## Table of mean nearest-neighbour distance and formation energy for crystals that contain silicon

The following table covers 6 crystals that contain silicon and gives their mean nearest-neighbour distance and formation energy as calculated with PBE+D4 in VASP 6.6.1.

```
crystal            mean nearest-neighbour distance (Å)  formation energy (eV/atom)
CaIn2Si2 (P4mm)                                   2.78                       0.074
SiC (WC type)                                     2.08                       0.944
SiC (zinc blende)                                 1.88                      -0.328
SiC (R3m)                                         1.88                      -0.329
SiC (P6_3mc)                                      1.88                      -0.328
ZnSiN2 (P-6m2)                                    1.81                       0.297
```

The formation energy gives no useful indication of the mean nearest-neighbour distance here.